Results for point defects in crystals that contain sulfur: maximum atomic spin moment, change in volume per atom and maximum gap near the Fermi level

This table collects our PBEsol results for the maximum atomic spin moment, change in volume per atom and maximum gap near the Fermi level of 6 point defects in crystals that contain sulfur. We run all calculations in VASP.

```
crystal,crystal structure,defect,max. spin moment of an atom (μB),change in volume (%),max. gap near the Fermi level (eV)
Mg5SeS4,I-4m2,12.5% P,0.29,1.3,2.311
Na3AuS2,R-3c,12.5% As,0.28,1.9,1.745
Zn3SO6,R3,"Al-doped, cell of 40 atoms",0.18,-1.6,1.668
MgCdSeS,R3m,"P-doped, cell of 28 atoms",0.25,0.4,1.186
SrB4S7,Pmn2_1,7.14% As,0.34,1.2,1.154
ZnS,P6_3mc,12.5% N,0.50,-3.4,1.002
```

We see change in volume per atom and maximum gap near the Fermi level move together in most rows: a crystal with a larger change in volume per atom usually has a larger maximum gap near the Fermi level. The tendency does not hold for SrB4S7 with 7.14% As and Al-doped Zn3SO6. Although SrB4S7 with 7.14% As has the larger change in volume per atom of the two, 1.2 % against -1.6 %, its maximum gap near the Fermi level of 1.154 eV is smaller than the 1.668 eV of Al-doped Zn3SO6. ZnS with 12.5% N gives the smallest maximum gap near the Fermi level we find in this table, 1.002 eV, while Mg5SeS4 with 12.5% P gives the largest maximum gap near the Fermi level, 2.311 eV.